Calculated mean nearest-neighbour distance and maximum zone-centre phonon frequency without LO shift of crystals of two elements

The table lists the mean nearest-neighbour distance and maximum zone-centre phonon frequency without LO shift of 8 crystals of two elements, as calculated with PBEsol+SOC in the unnamed plane-wave code.

```
crystal,structure,mean nearest-neighbour distance (Å),"max. phonon at Γ, no LO shift (cm⁻¹)"
Li2O,Pn-3m,1.792,740
TiO2,P4_2/nmc,1.886,668
SnO2,P4_2/nmc,2.032,703
Ag2O,Pn-3m,2.037,563
HfO2,P4_2/nmc,2.060,664
ZrO2,P4_2/nmc,2.073,640
Na3Bi,Fm-3m,3.301,152
LaHg,CsCl type,3.315,79
```

The largest mean nearest-neighbour distance in the table is found for LaHg (3.315 Å), the smallest for Li2O (1.792 Å). The mean nearest-neighbour distance is mostly smaller where the maximum zone-centre phonon frequency without LO shift is higher. This tendency is not followed by SnO2 and TiO2. Although SnO2 has the higher maximum zone-centre phonon frequency without LO shift (703 cm⁻¹ against 668 cm⁻¹), its mean nearest-neighbour distance is larger (2.032 Å against 1.886 Å). No monotonic change of the mean nearest-neighbour distance is observed down the group in the series TiO2 1.886 Å, ZrO2 2.073 Å, HfO2 2.060 Å, in which only one element is changed.